**Crystals that contain zinc: calculated formation energy and volume per atom**

The table lists the formation energy and volume per atom of 19 crystals that contain zinc, as calculated with SevenNet-l3i5 in SevenNet.

| crystal | structure | formation energy (eV/atom) | volume per atom (Å³) |
|---|---|---|---|
| Mg4ZnO5 | R-3m | −2.42 | 9.8 |
| Mg2ZnO3 | C2/m | −2.24 | 9.8 |
| TiZnO3 | R3c | −2.36 | 10.6 |
| Mg3ZnO4 | Pmm2 | −2.34 | 11.5 |
| ZnRh2O4 | spinel | −0.90 | 11.6 |
| Sc2Zn2AlInO8 | Cm | −2.34 | 12.3 |
| Zn3CdO4 | P3m1 | −1.30 | 13.5 |
| La2ZnSnO6 | R-3 | −2.49 | 13.5 |
| SrZnF4 | P4/mmm | −3.01 | 13.8 |
| ZrZn2AuPd4 | R-3m | −0.53 | 16.3 |
| Zn2PH | P-6m2 | 0.25 | 16.7 |
| Mg2ZnAu3 | P-3m1 | −0.49 | 17.4 |
| Nb3Zn | Pmm2 | 0.12 | 17.7 |
| MgScZn2 | Heusler | −0.32 | 17.9 |
| Mg5Zn2Al | Amm2 | −0.02 | 19.5 |
| ZnAlCuAs2 | Pmmm | 0.12 | 20.5 |
| Zn5Cd3S8 | P3m1 | −0.72 | 22.4 |
| ZnSnSbP | I2_12_12_1 | −0.13 | 27.7 |
| MgZnTe2 | P3m1 | −0.67 | 32.1 |

Of all crystals listed, Zn2PH has the highest formation energy (0.25 eV/atom), while SrZnF4 has the lowest (−3.01 eV/atom). Crystals with a higher formation energy tend to have a larger volume per atom as well. One exception concerns Zn2PH and MgZnTe2. The formation energy is higher for Zn2PH (0.25 eV/atom) than for MgZnTe2 (−0.67 eV/atom), while the volume per atom of Zn2PH, at 16.7 Å³, is smaller than that of MgZnTe2, at 32.1 Å³. A further exception is Mg2ZnO3. Its formation energy of −2.24 eV/atom is higher than the −3.01 eV/atom of SrZnF4, yet its volume per atom, 9.8 Å³, is smaller than that of SrZnF4 (13.8 Å³).

Calculations of this kind do not show whether all of these crystals can be made, and some of them exist only on paper.